### Mean nearest-neighbour distance, minimum direct gap, electron affinity and ionisation energy across sheets that contain gallium, calculated values

This memo covers 6 sheets that contain gallium. For each one the table gives the mean nearest-neighbour distance, minimum direct gap, electron affinity and ionisation energy, calculated with PBE+D3 in GPAW.

| crystal | form | mean nearest-neighbour distance (Å) | minimum direct gap (eV) | electron affinity (eV) | ionisation energy (eV) |
|---|---|---|---|---|---|
| GaTe | turned 180°, Te over Ga | 2.5703 | 1.200 | 4.1 | 4.930 |
| Ga2SeS | 2 layers | 2.4240 | 1.708 | 3.9 | 5.592 |
| GaSe | single layer | 2.4726 | 2.009 | 3.9 | 5.827 |
| AlGaTe2 | 2 layers | 2.5897 | 1.663 | 3.9 | 5.213 |
| GaN | single layer | 1.8861 | 2.390 | 3.4 | 5.321 |
| GaS | 3 layers | 2.3616 | 1.857 | 4.0 | 5.856 |

The data show an inverse link between minimum direct gap and mean nearest-neighbour distance, although some crystals may not follow it. Not every crystal fits. Compared with Ga2SeS, GaSe has a larger minimum direct gap (2.009 eV versus 1.708 eV) but a larger mean nearest-neighbour distance (2.4726 Å versus 2.4240 Å). No crystal in the table exceeds AlGaTe2 in mean nearest-neighbour distance (2.5897 Å), and none falls below GaN (1.8861 Å).